**Table of elastic constant C13 and Poisson's ratio: crystals of two elements**

This table holds calculated elastic constant C13 and Poisson's ratio for 7 crystals of two elements. The method is rev-vdW-DF2, and the program is Quantum ESPRESSO. Mean atomic masses are fixed by the formulas and need no calculation.

| crystal | structure | mean atomic mass (u) | C13 (GPa) | Poisson's ratio |
|---|---|---|---|---|
| HgI2 | P4_2/nmc | 151.46 | 11 | 0.3263 |
| HgO | P3_221 | 108.29 | 23 | 0.3187 |
| AuBr | P4_2/ncm | 138.44 | 13 | 0.3180 |
| AuI | P4_2/ncm | 161.94 | 12 | 0.3100 |
| SnO | P4/nmm | 67.35 | 15 | 0.2504 |
| BN | P6_3/mmc | 12.41 | −3 | 0.2242 |
| SiH | P-3m1 | 14.55 | 6 | 0.1875 |

Poisson's ratio ranges from 0.1875 for SiH to 0.3263 for HgI2. The mean atomic mass is mostly higher where the Poisson's ratio is higher. Against this tendency, the Poisson's ratio of HgO exceeds that of AuI (0.3187 against 0.3100), while its mean atomic mass is lower: 108.29 u against 161.94 u.